For 7 gallium-doped crystals, the table gives the gap between filled and empty levels and maximum atomic spin moment. These values come from calculations with HSE06@PBE, carried out in GPAW 26.7.0. For the structures themselves we relied on a previous relaxation with PBEsol.

| crystal | crystal structure | defect | gap between filled and empty levels (eV) | max. spin moment of an atom (μB) |
|---|---|---|---|---|
| SiO2 | P1 | Ga-doped, cell of 24 atoms | 0.558 | 0.155 |
| LiC | Immm | Ga-doped, cell of 32 atoms | 1.726 | 0.189 |
| SnC3O8 | C2 | Ga-doped, cell of 24 atoms | 1.052 | 0.223 |
| SiGe2SnO8 | C2 | Ga-doped, cell of 24 atoms | 1.424 | 0.263 |
| Cs3ZnBr5 | I4/mcm | Ga-doped, cell of 36 atoms | 1.004 | 0.263 |
| Si3GeO8 | P-4 | Ga-doped, cell of 24 atoms | 1.922 | 0.268 |
| BeF2 | P6_222 | Ga-doped, cell of 27 atoms | 1.933 | 0.361 |

The gap between filled and empty levels spans from 0.558 eV for Ga-doped SiO2 up to 1.933 eV for Ga-doped BeF2. There is a tendency here: where the gap between filled and empty levels is larger, the maximum atomic spin moment is mostly larger as well. Ga-doped LiC does not fit this tendency: its gap between filled and empty levels is larger than that of Ga-doped Cs3ZnBr5 (1.726 eV against 1.004 eV), yet its maximum atomic spin moment is smaller (0.189 μB against 0.263 μB). Compare Ga-doped Si3GeO8 with Ga-doped BeF2. The gap between filled and empty levels is almost equal (1.922 eV against 1.933 eV), while the maximum atomic spin moment is 0.268 μB for the one and 0.361 μB for the other.